### A table of crystals of space group Pm-3m: density, lattice thermal conductivity at 300 K and minimum optical phonon frequency

Using PBEsol in VASP 6.6.1, we calculated the density, lattice thermal conductivity at 300 K and minimum optical phonon frequency of 7 crystals of space group Pm-3m, and the results are collected in the table below. The mean atomic mass needs no calculation of this kind, as it follows from the formula alone.

```
crystal   mean atomic mass (u)  density (g/cm³)  lattice thermal conductivity at 300 K (W/(m K))  min. optical phonon at Γ (cm⁻¹)
K3TeF                       53              3.1                                              0.9                             78.7
K3IO                        52              3.0                                              0.7                             67.5
Na3TeF                      43              3.5                                              1.6                            108.6
Ca3AsCl3                    43              2.7                                              3.5                             70.3
Ca3PCl3                     37              2.4                                              3.8                             67.8
Mg3ZnO4                     25              4.4                                             22.4                            182.2
Mg3NF3                      21              3.2                                             17.8                            191.8
```

Mg3ZnO4 has the highest lattice thermal conductivity at 300 K in the table, 22.4 W/(m K), and K3IO the lowest lattice thermal conductivity at 300 K, 0.7 W/(m K). The mean atomic mass and the lattice thermal conductivity at 300 K pull in opposite directions for most of these crystals, a higher mean atomic mass generally coming with a lower lattice thermal conductivity at 300 K. The comparison of K3TeF with K3IO goes against the trend. With 53 u to 52 u, K3TeF has the higher mean atomic mass, but with 0.9 W/(m K) to 0.7 W/(m K), its lattice thermal conductivity at 300 K is the higher of the two.